Calculated values of density of states near the Fermi level, work function and mean nearest-neighbour distance for films with (10-10) faces

Calculations with PBEsol in VASP were made for 10 films with (10-10) faces, and the density of states near the Fermi level, work function and mean nearest-neighbour distance obtained from them are listed below.

| crystal | crystal structure | film | DOS within 0.2 eV of the Fermi level (states/eV per atom) | work function (eV) | mean nearest-neighbour distance (Å) |
|---|---|---|---|---|---|
| BaMg2(10-10) | P6_3/mmc | 11.3 Å | 1.0 | 2.5 | 3.2994 |
| Y(10-10) | hcp | 12.5 Å | 1.9 | 3.4 | 3.4244 |
| Al(10-10) | hcp | 4.9 Å | 0.5 | 4.1 | 2.7329 |
| InNi(10-10) | P6/mmm | 16.5 Å | 0.6 | 4.2 | 2.5670 |
| Al9Cu7Ru2(10-10) | – | 7 Å, Ru at the surface | 0.4 | 4.3 | 2.4596 |
| AgAu2Sn(10-10) | – | 8 Å, Ag at the surface | 0.4 | 4.6 | 2.6997 |
| FeSb(10-10) | NiAs type | 10.3 Å | 1.2 | 4.6 | 2.5124 |
| NiAs(10-10) | NiAs type | 9.4 Å | 0.7 | 4.9 | 2.3620 |
| Ni2P(10-10) | P-62m | 15.1 Å | 0.6 | 5.0 | 2.2117 |
| CuO(10-10) | wurtzite | 5.3 Å | 0.7 | 5.7 | 1.8184 |

Among the crystals of the table, CuO(10-10) had the largest work function, at 5.7 eV, and BaMg2(10-10) the smallest, at 2.5 eV. The work function and the mean nearest-neighbour distance largely ran against each other: a larger work function usually came with a smaller mean nearest-neighbour distance. An exception was found in AgAu2Sn(10-10) and Al9Cu7Ru2(10-10). Although the work function was larger for AgAu2Sn(10-10) (4.6 eV) than for Al9Cu7Ru2(10-10) (4.3 eV), the mean nearest-neighbour distance of AgAu2Sn(10-10) was larger: 2.6997 Å against 2.4596 Å.